# Elastic constant C11, elastic constant C12, elastic constant C13 and static permittivity of crystals of three elements from calculation

For 9 crystals of three elements, the elastic constant C11, elastic constant C12, elastic constant C13 and static permittivity were calculated with PBEsol using the unnamed code and are given below.

| crystal | C11 (GPa) | C12 (GPa) | C13 (GPa) | static relative permittivity |
|---|---|---|---|---|
| LiTaO3 (R3c) | 230.7 | 51.16 | 82.6 | 40.89 |
| ZrZnN2 (P3m1) | 365.3 | 132.60 | 99.0 | 35.66 |
| TeSO6 (R-3) | 280.3 | -9.11 | 96.7 | 22.61 |
| Pb2ClF3 (R3m) | 68.8 | 34.12 | 29.8 | 21.61 |
| Li3BiSe3 (R3c) | 46.2 | 19.17 | 10.5 | 13.56 |
| Ca6SeS5 (P-62m) | 103.5 | 39.69 | 26.2 | 12.28 |
| MgGa2Te4 (I-4) | 41.0 | 17.22 | 25.2 | 11.95 |
| Ga2CdSe4 (I-4) | 53.2 | 23.42 | 30.8 | 10.97 |
| LiAlTe2 (I-42d) | 41.5 | 20.15 | 26.3 | 8.37 |

As a tendency, the static permittivity is higher for the crystals with a higher elastic constant C11. The tendency fails for ZrZnN2 and LiTaO3. Although ZrZnN2 has the higher elastic constant C11, 365.3 GPa against 230.7 GPa, its static permittivity of 35.66 is lower than the 40.89 of LiTaO3. Of the crystals in the table, 3 contain selenium. Their mean static permittivity is 12.27, while the others average 23.52.